## Table of crystals of space group R3 that contain oxygen with band gap and lattice parameter c

The following table holds band gap and lattice parameter c of 11 crystals of space group R3 that contain oxygen, as computed with PBE in SIESTA. Calculations with PBE usually underestimate band gaps compared with measured ones. These calculations do not show whether all of these crystals can be made, and some exist only on paper.

```
crystal     band gap (eV)    c (Å)
LaScAl2O6             4.4  13.2903
Sc3AlO6               4.3  13.9359
MgHf2ZnO6             4.1  14.3669
ScAl2InO6             3.2  13.3856
Li2ZrWO6              3.1  14.0141
ZrZn2GeO6             3.0  13.9918
LaScAlBiO6            2.4  13.9386
YAlIn2O6              2.0  14.5369
TiCd2SnO6             1.9  15.1128
Hf2ZnHgO6             1.8  14.7552
ZnCdSn2O6             0.9  14.6308
```

- We see a general tendency for a larger lattice parameter c to go with a smaller band gap.
- MgHf2ZnO6 and LaScAlBiO6 do not fit the tendency. With the larger lattice parameter c (14.3669 Å against 13.9386 Å), MgHf2ZnO6 still has the larger band gap (4.1 eV against 2.4 eV).
- Likewise, the comparison of TiCd2SnO6 with ZnCdSn2O6 runs against the tendency. TiCd2SnO6 has the larger lattice parameter c, 15.1128 Å compared with 14.6308 Å, but its band gap of 1.9 eV is larger than the 0.9 eV we compute for ZnCdSn2O6.
- Averaged over the 4 crystals that contain scandium, the lattice parameter c is 13.6376 Å, against 14.4869 Å for the rest.